The table below lists the elastic constant C44 and Poisson's ratio of 9 crystals that contain nitrogen, which I calculated with HSE06 in the unnamed plane-wave code.

```
crystal	C44 (GPa)	Poisson's ratio
Ti2N2O (I4/mmm)	31.8	0.37
TaMo2N3 (R32)	175.5	0.27
Ti3N (P6_322)	79.3	0.30
V6CN2 (P-31m)	156.9	0.28
ZrZnN2 (P3m1)	57.4	0.30
YTaN2 (P6_3/mmc)	185.1	0.22
Hf2AlN (R-3m)	96.5	0.24
Zr3C2N (I4/mmm)	186.7	0.19
ZrCuN2 (P3m1)	34.9	0.39
```

The Poisson's ratio ranged from 0.19 for Zr3C2N up to 0.39 for ZrCuN2. Crystals with a higher elastic constant C44 mostly had a lower Poisson's ratio. TaMo2N3 and Hf2AlN did not fit this. The elastic constant C44 of TaMo2N3 was higher (175.5 GPa against 96.5 GPa), but its Poisson's ratio was higher, 0.27 against 0.24.